Crystals that contain germanium: calculated elastic constant C44, elastic constant C11, elastic constant C33 and minimum optical phonon frequency

Calculated values only: elastic constant C44, elastic constant C11, elastic constant C33 and minimum optical phonon frequency of 9 crystals that contain germanium, obtained with UPET 0.3.1 at the PET-OMat-S level.

```
crystal        structure  C44 (GPa)  C11 (GPa)  C33 (GPa)  min. optical phonon at Γ (cm⁻¹)
Si6GeC7              R3m        152        460      508.6                           104.47
Hf4Ti2SiGeO16      P-4m2         52        352      404.8                            71.03
Co5Ni3SiGe3         P3m1         41        279      159.7                            66.84
ZrGeN2              R-3m         62        279      256.5                          −162.36
Zr3Ti3SiGe2        P-62m         91        210      177.6                           136.04
TiVGe             P4/nmm         77        166      290.4                           117.65
LaMnCrGe2          I-4m2         66        130      124.4                           118.01
Li4InAuGe2          R-3m          6         84       90.1                            33.22
Si2Ge3Sn2C           R3m         32         67      138.9                            35.40
```

At 136.04 cm⁻¹, the minimum optical phonon frequency of Zr3Ti3SiGe2 is the highest in the set, while ZrGeN2 sits at the bottom with −162.36 cm⁻¹. A higher minimum optical phonon frequency tends to come with a higher elastic constant C44 in this set. Not every pair fits. Co5Ni3SiGe3 has 66.84 cm⁻¹ for the minimum optical phonon frequency and ZrGeN2 has −162.36 cm⁻¹, but the elastic constant C44 of Co5Ni3SiGe3 (41 GPa) is lower than that of ZrGeN2 (62 GPa).

Negative values in the phonon frequencies below are imaginary frequencies written with a minus sign. Where one appears, the structure is not stable as given.